### Surface energy and mean nearest-neighbour distance of films that contain oxygen

For 14 films that contain oxygen, the table gives the surface energy and mean nearest-neighbour distance as calculated with PET-OMAD-S in UPET 0.3.1.

| crystal | crystal structure | film | surface energy (J/m²) | mean nearest-neighbour distance (Å) |
|---|---|---|---|---|
| Si2N2O(110) | Cmc2_1 | 9.4 Å | 1.923 | 1.656 |
| CoHgPd2O4(100) | C2/m | 17.7 Å | 1.663 | 1.941 |
| NbBO4(110) | I4_1/amd | 8.9 Å | 1.423 | 1.569 |
| Sr2HfO4(010) | Pbam | 5.2 Å | 1.252 | 2.135 |
| ZnGeO3(11-20) | R3c | 5.0 Å | 1.080 | 1.867 |
| NbWO4(100) | I-4m2 | 4.0 Å | 1.054 | 1.875 |
| LiO(11-20) | P6_3/mmc | 4.7 Å | 0.996 | 1.708 |
| HfTiO4(110) | I4_1/amd | 9.5 Å | 0.977 | 1.854 |
| Cu2O(111) | Pn-3m | 7.5 Å | 0.867 | 1.827 |
| ZrTiO4(110) | C2/m | 11.0 Å | 0.773 | 1.877 |
| BaAgO2(001) | Cmcm | 4.4 Å | 0.773 | 2.172 |
| La2SO6(001) | C2/c | 12.1 Å | 0.495 | 1.851 |
| Na2TeO3(100) | Pma2 | 5.3 Å | 0.387 | 2.111 |
| NaReO4(001) | I4_1/a | 11.5 Å | 0.189 | 1.860 |

The largest mean nearest-neighbour distance belongs to BaAgO2(001), with 2.172 Å. At the other end, the mean nearest-neighbour distance of NbBO4(110) is smallest, with 1.569 Å. Across the table, the mean nearest-neighbour distance does not follow the surface energy in any clear way.